PET-OMAD-S+D3(BJ) calculations in UPET supplied the density and formation energy of the 10 crystals of four elements in the following table.

| crystal | structure | density (g/cm³) | formation energy (eV/atom) |
|---|---|---|---|
| CsPbIBr2 | Amm2 | 5.003 | −1.402 |
| NaBiTeSe | P3m1 | 5.471 | −0.336 |
| Zn2SiGeP4 | I-4 | 3.951 | −0.232 |
| SrPbAsI | Pmm2 | 4.778 | −0.645 |
| CaMgPb2P4 | P222_1 | 4.582 | −0.037 |
| CsRbBa2Cl6 | P4/mmm | 2.916 | −2.317 |
| Mg2Cd3Hg3Se8 | P222 | 6.236 | −0.514 |
| Si3GeSe4S4 | P1 | 3.764 | −0.495 |
| ScGa2In3N6 | Cm | 6.242 | −0.521 |
| WMoSe3S | Pmn2_1 | 8.354 | −0.731 |

Of the crystals in the table, CaMgPb2P4 has the highest formation energy, at −0.037 eV/atom, and CsRbBa2Cl6 the lowest, at −2.317 eV/atom. The density and the formation energy show no evident connection here.